This table brings together 14 crystals that contain phosphorus and reports their lattice thermal conductivity at 300 K and Poisson's ratio, which we compute with PBEsol in VASP. Whether all of these crystals can be made is a question that calculations of this kind do not answer, and some of them exist only on paper.

| crystal | lattice thermal conductivity at 300 K (W/(m K)) | Poisson's ratio |
|---|---|---|
| Mg2PI (R-3m) | 1.69 | 0.2661 |
| Ba2PCl (R-3m) | 1.93 | 0.2651 |
| SrCd2P2 (P-3m1) | 4.15 | 0.2440 |
| Li6PIO5 (F-43m) | 4.62 | 0.2487 |
| BPSe4 (I-4) | 5.71 | 0.2248 |
| In3SbAsP (P3m1) | 9.46 | 0.3088 |
| MgGeP2 (I-42d) | 16.15 | 0.3078 |
| GaInBP3 (Imm2) | 23.29 | 0.2664 |
| Ga5As4P (Imm2) | 27.58 | 0.2413 |
| Al2InP3 (P3m1) | 30.83 | 0.2820 |
| Al2GaP3 (Imm2) | 38.85 | 0.2653 |
| GaInP2 (P3m1) | 41.44 | 0.2716 |
| Al4AsP3 (P-4m2) | 42.66 | 0.2742 |
| RuP2 (Pnnm) | 45.50 | 0.2133 |

Across the table, the Poisson's ratio and the lattice thermal conductivity at 300 K appear unrelated. A mean Poisson's ratio of 0.2822 characterizes the 4 crystals that contain indium, while the remaining crystals average 0.2551.